# Crystals of space group P4/mmm: density, mean nearest-neighbour distance and formation energy

The following table gathers calculated density, mean nearest-neighbour distance and formation energy for 9 crystals of space group P4/mmm. The calculations were performed in ABINIT at the PBEsol level.

\begin{tabular}{lrrr}
\hline
crystal & density (g/cm³) & mean nearest-neighbour distance (Å) & formation energy (eV/atom) \\
\hline
Al2TeSe & 5.35 & 2.9293 & -0.03 \\
Ta5Mo3 & 14.89 & 2.7524 & -0.16 \\
TaAl6Cu & 5.55 & 2.7432 & -0.10 \\
V5Mo3 & 8.20 & 2.6092 & -0.11 \\
Ga2Cu & 6.99 & 2.5017 & 0.01 \\
Ba3Zr2HfO9 & 6.99 & 2.2545 & -3.40 \\
TaNb2WC4 & 11.51 & 2.2096 & -0.44 \\
Sr2ZrTiO6 & 5.25 & 2.1299 & -3.28 \\
Sr2ScNbO6 & 5.18 & 2.1240 & -3.16 \\
\hline
\end{tabular}

At 0.01 eV/atom, the formation energy of Ga2Cu is the highest in the table, whereas that of Ba3Zr2HfO9, at -3.40 eV/atom, is the lowest. Taken as a whole, the table shows the mean nearest-neighbour distance increasing with the formation energy, albeit not in every case. Compare Ga2Cu with Ta5Mo3: the formation energy is higher for Ga2Cu (0.01 eV/atom, against -0.16 eV/atom), whereas the mean nearest-neighbour distance is smaller (2.5017 Å, against 2.7524 Å). A mean formation energy of -3.28 eV/atom is found for the 3 crystals that contain oxygen, and one of -0.14 eV/atom for the remaining crystals.